## Crystals that contain iodine: calculated density, mean nearest-neighbour distance, minimum direct gap and formation energy

This table reports calculated density, mean nearest-neighbour distance, minimum direct gap and formation energy for 19 crystals that contain iodine. The calculations used rVV10 in the unnamed code.

| crystal | density (g/cm³) | mean nearest-neighbour distance (Å) | minimum direct gap (eV) | formation energy (eV/atom) |
|---|---|---|---|---|
| CdGe2I6 (P-3m1) | 5.1 | 3.05 | 1.91 | -0.785 |
| SbTeI (P3m1) | 5.6 | 3.11 | 0.73 | -0.423 |
| ScPbPI2 (P-6m2) | 4.6 | 2.98 | 0.79 | -0.680 |
| BiTeI (P3m1) | 6.6 | 3.17 | 1.03 | -0.531 |
| Ga2PI (P3m1) | 4.0 | 2.63 | 0.60 | -0.266 |
| YPbPI2 (P-6m2) | 4.5 | 3.05 | 0.77 | -0.705 |
| BaI2 (R-3m) | 4.4 | 3.47 | 3.36 | -2.105 |
| ScPbAsI2 (P-6m2) | 4.7 | 3.02 | 0.84 | -0.634 |
| SnH9C3I (P2_1/m) | 2.6 | 1.30 | 3.58 | -0.207 |
| GeH9C3I (P2_1/m) | 2.3 | 1.27 | 3.86 | -0.246 |
| CdI2 (R-3m) | 5.5 | 3.04 | 2.06 | -0.913 |
| Sn3I5Br (P3m1) | 4.9 | 3.19 | 1.51 | -0.911 |
| ThTe2I2 (C2/m) | 6.1 | 3.03 | 0.59 | -1.190 |
| Pb3I5Br (P3m1) | 5.9 | 3.24 | 1.95 | -1.019 |
| PtIClO8 (R3) | 4.9 | 1.71 | 0.40 | 0.024 |
| HgH4C3I2N (P-1) | 4.4 | 1.58 | 1.93 | -0.242 |
| AsTeI (P3m1) | 5.5 | 2.94 | 0.96 | -0.306 |
| Ge3I5Br (P3m1) | 4.8 | 3.02 | 1.68 | -0.744 |
| H3CI (P2_1/c) | 3.0 | 1.31 | 3.16 | -0.218 |

With 3.47 Å, BaI2 shows the largest mean nearest-neighbour distance of the crystals listed, whereas GeH9C3I shows the smallest mean nearest-neighbour distance, 1.27 Å. The data show a tendency for the formation energy to be lower in crystals whose mean nearest-neighbour distance is larger. The tendency does not hold for SbTeI relative to Ge3I5Br: with 3.11 Å against 3.02 Å, SbTeI has the larger mean nearest-neighbour distance, but its formation energy of -0.423 eV/atom is higher than that of Ge3I5Br, -0.744 eV/atom. Another exception is found in BiTeI relative to ThTe2I2: the mean nearest-neighbour distance is larger for BiTeI (3.17 Å versus 3.03 Å), whereas the formation energy is higher for BiTeI (-0.531 eV/atom versus -1.190 eV/atom). For Ge3I5Br 3.02 Å, Sn3I5Br 3.19 Å, Pb3I5Br 3.24 Å, which differ only in one element taken down a group, the mean nearest-neighbour distance grows steadily.